## Crystals of space group R-3m that contain molybdenum: volume per atom, net spin moment per atom and formation energy

The following table gathers calculated volume per atom, net spin moment per atom and formation energy for 8 crystals of space group R-3m that contain molybdenum. The calculations were performed in VASP at the PBE level.

```
crystal,volume per atom (Å³),net moment per atom (μB),formation energy (eV/atom)
CrMoN2,9.58,0.697,-0.284
Ta2Fe7Mo4,13.29,0.000,-0.108
V2FeNi6Mo4,12.64,0.000,-0.062
Fe2Ni13Mo11,12.81,0.185,-0.006
VMn6Ni3Mo2,12.00,0.640,0.058
Mn2NiMo,12.13,0.568,0.081
FeMo3,14.81,0.000,0.132
Mn2Ru7Mo4,15.10,0.000,0.183
```

Taken as a whole, the table shows the volume per atom decreasing as the net spin moment per atom increases, albeit not in every case. Compare Fe2Ni13Mo11 with V2FeNi6Mo4. With 0.185 μB against 0.000 μB, Fe2Ni13Mo11 has a larger net spin moment per atom, yet its volume per atom of 12.81 Å³ is larger than the 12.64 Å³ of V2FeNi6Mo4. The volume per atom is largest for Mn2Ru7Mo4, with 15.10 Å³, and smallest for CrMoN2, with 9.58 Å³.

The densities given here are likely to be slightly low, since PBE usually yields volumes a little larger than measured.